Table of substitution energy, distance to the site's neighbours and change in volume per atom for niobium-doped crystals

Calculations with PET-OMat-S in UPET 0.3.1 gave the substitution energy, distance to the site's neighbours and change in volume per atom of 15 niobium-doped crystals, which are collected in this table.

| crystal | crystal structure | defect | substitution energy (eV) | mean distance to neighbours (Å) | change in volume (%) |
|---|---|---|---|---|---|
| ZrCo2Si2 | I4/mmm | Nb-doped, cell of 25 atoms | 1.236 | 2.96 | -1.1 |
| GeTe | R3m | Nb-doped, cell of 54 atoms | 0.916 | 2.93 | -0.8 |
| Re3N | Amm2 | Nb-doped, +3% biaxial strain in the (11-20) plane, cell of 32 atoms | 0.438 | 2.84 | 0.3 |
| HfSi | Pnma | Nb-doped, cell of 32 atoms | 0.438 | 2.73 | -0.6 |
| ZrP2 | Pnma | Nb-doped, cell of 24 atoms | 1.385 | 2.68 | -1.3 |
| TiNiSi2 | P4/mmm | Nb-doped, cell of 32 atoms | 0.639 | 2.67 | 0.7 |
| Ta5Si3 | P6_3/mcm | Nb-doped, cell of 32 atoms | -0.074 | 2.65 | 0.1 |
| ZrHf2BC2 | P3m1 | Nb-doped, cell of 24 atoms | 0.111 | 2.33 | -1.5 |
| ZrHf3Ti2N6 | C2/m | Nb-doped, cell of 24 atoms | 1.390 | 2.27 | 0.9 |
| WN | WC type | Nb-doped, cell of 36 atoms | -2.001 | 2.24 | 0.4 |
| TiMoN2 | P6_3/mmc | Nb-doped, cell of 32 atoms | -1.255 | 2.18 | 0.7 |
| TiVCN | R3m | Nb-doped, cell of 28 atoms | 1.309 | 2.17 | 1.3 |
| V2AlC | P6_3/mmc | Nb-doped, cell of 32 atoms | 0.362 | 2.14 | 1.7 |
| ZrHf2SnO8 | Pmmm | Nb-doped, cell of 24 atoms | 3.491 | 2.06 | -0.4 |
| ZrRuO4 | Cmmm | Nb-doped, cell of 24 atoms | -5.062 | 2.02 | 1.8 |

In most cases, a larger distance to the site's neighbours went with a smaller change in volume per atom. Nb-doped Re3N and Nb-doped ZrHf2BC2 went against this. With a distance to the site's neighbours of 2.84 Å, Nb-doped Re3N exceeded Nb-doped ZrHf2BC2, at 2.33 Å, yet the change in volume per atom of Nb-doped Re3N was 0.3 % and thus larger than the -1.5 % of Nb-doped ZrHf2BC2. The values for Nb-doped ZrHf3Ti2N6 and Nb-doped ZrHf2SnO8 did not follow the tendency either. The distance to the site's neighbours was 2.27 Å for Nb-doped ZrHf3Ti2N6 and 2.06 Å for Nb-doped ZrHf2SnO8, so it was larger for Nb-doped ZrHf3Ti2N6, and yet the change in volume per atom of Nb-doped ZrHf3Ti2N6, at 0.9 %, was larger than the -0.4 % of Nb-doped ZrHf2SnO8. The distance to the site's neighbours of Nb-doped ZrP2, 2.68 Å, was close to that of Nb-doped Ta5Si3, 2.65 Å. Their changes in volume per atom differed clearly, however: -1.3 % against 0.1 %.